Calculated mean nearest-neighbour distance and surface energy of films with (11-20) faces that contain selenium

For each of 14 films with (11-20) faces that contain selenium, the mean nearest-neighbour distance and surface energy were calculated using PET-MAD-S 1.6 as implemented in UPET, and the results are collected in the following table.

```
crystal,crystal structure,film,mean nearest-neighbour distance (Å),surface energy (J/m²)
MgPbSeS(11-20),R3m,4.0 Å,2.535,0.266
Zn4CdTeSe4(11-20),R3m,8.2 Å,2.453,0.302
SnPbTeSe(11-20),R3m,4.4 Å,2.832,0.191
Zn3BeSeS3(11-20),R3m,5.6 Å,2.207,0.487
Mg3ZnSe4(11-20),R-3m,7.6 Å,2.505,0.627
Zn5SeS4(11-20),R3m,3.9 Å,2.261,0.422
Mg4CdSe5(11-20),R3m,4.3 Å,2.505,0.426
MgZn3CdSe5(11-20),R3m,6.1 Å,2.436,0.434
Cd3Te2Se(11-20),P3m1,9.2 Å,2.703,0.276
Zn2SeS(11-20),R3m,5.9 Å,2.307,0.506
Sn2SeS(11-20),R-3m,4.1 Å,2.656,0.119
HgSe(11-20),wurtzite,8.7 Å,2.596,0.179
Mg2Cd2TeSe3(11-20),P3m1,8.8 Å,2.585,0.344
Zn3Se2S(11-20),P3m1,8.0 Å,2.340,0.448
```

The surface energy and the mean nearest-neighbour distance are inversely correlated in this set: a higher surface energy is mostly accompanied by a smaller mean nearest-neighbour distance. A comparison of Mg3ZnSe4(11-20) and Zn5SeS4(11-20) runs against this tendency. Mg3ZnSe4(11-20) has the higher surface energy of the two (0.627 J/m² against 0.422 J/m²), while its mean nearest-neighbour distance (2.505 Å) is larger than that of Zn5SeS4(11-20) (2.261 Å). Taking the 7 entries that contain zinc separately, we obtain a mean surface energy of 0.461 J/m², against 0.257 J/m² for the rest of the table. Across the table, the surface energy is highest for Mg3ZnSe4(11-20) (0.627 J/m²) and lowest for Sn2SeS(11-20) (0.119 J/m²).